Calculations with r2SCAN in the unnamed plane-wave code give the maximum atomic spin moments of the 9 crystals of space group R-3m shown in the table. All structures had been relaxed with PBE before these calculations were made. The mean atomic mass column is derived from the formula of each crystal, not calculated. These results say nothing about whether each crystal can be made, and some of the crystals are known only from calculations.

\begin{tabular}{lrr}
\hline
crystal & mean atomic mass (u) & max. spin moment of an atom (μB) \\
\hline
MnO & 35.5 & 4.19 \\
Mn3Cr3O8 & 32.1 & 3.97 \\
Mn3SnO & 59.9 & 3.40 \\
GaTlFe2Co4 & 77.7 & 3.02 \\
NaNdS2 & 57.8 & 3.00 \\
FeCu4 & 62.0 & 2.94 \\
Li2Mn3CdO8 & 29.9 & 2.58 \\
Al2FeB6 & 19.4 & 2.40 \\
Cs4VBiCl12 & 67.6 & 0.62 \\
\hline
\end{tabular}

At one end of the maximum atomic spin moment range stands MnO with 4.19 μB. At the other end stands Cs4VBiCl12 with 0.62 μB. No clear trend connects the mean atomic mass with the maximum atomic spin moment for these crystals. For the 4 entries that contain oxygen, the maximum atomic spin moment averages 3.54 μB. For all other entries it averages 2.40 μB.